# Outward shift of the neighbours and defect formation energy of point defects in crystals that contain barium: calculated values

Calculations with PBE in VASP gave the outward shift of the neighbours and defect formation energy for 13 point defects in crystals that contain barium, which are tabulated below.

```
crystal         crystal structure                                                               defect  mean outward shift of neighbours (Å)  defect formation energy (eV)
BaYCu2O5                   P4/mmm                            O vacancy (site 2 of 2), cell of 35 atoms                                 0.187                         0.743
BaSrAl8                      C2/m                           Al vacancy (site 3 of 3), cell of 29 atoms                                −0.120                         1.206
Ba2ZnHgO4                  P4/mmm  Hg vacancy, +2% biaxial strain in the (001) plane, cell of 31 atoms                                 0.452                         1.522
Ba3Na2SrLi2H12              P-4m2                                  Ba-on-Na antisite, cell of 40 atoms                                 0.104                         2.312
Ba2CuTeO2                  P4/mmm                                          O vacancy, cell of 23 atoms                                 0.033                         2.528
BaSn2PbO6                    Amm2                                  Pb-on-Sn antisite, cell of 30 atoms                                 0.073                         2.666
BaSrZn2Ge2                  P-6m2                                         Ba vacancy, cell of 23 atoms                                −0.017                         2.781
BaZrO3           cubic perovskite                                  Zr-on-Ba antisite, cell of 40 atoms                                −0.025                         3.805
BaLaGaO4                     I4mm                           O vacancy (next to 1 Ga), cell of 34 atoms                                −0.823                         4.523
BaSrTi2O6                    Amm2                            O vacancy (site 2 of 4), cell of 29 atoms                                 0.116                         5.362
Ba2ZrTiO6                   Fm-3m                                          O vacancy, cell of 29 atoms                                 0.096                         5.924
Ba2ZrNbO6                   Fm-3m                                          O vacancy, cell of 29 atoms                                 0.043                         6.321
BaSrHf2O6                  P4/mmm                            O vacancy (site 2 of 2), cell of 29 atoms                                 0.008                         6.550
```

No clear relation between the defect formation energy and the outward shift of the neighbours was found in this table. For the 3 crystals that contain zirconium, the mean defect formation energy came to 5.350 eV. For the remaining crystals it came to 3.019 eV.

All defects were neutral. Defect energies were calculated with the pure elements as the source and sink of exchanged atoms.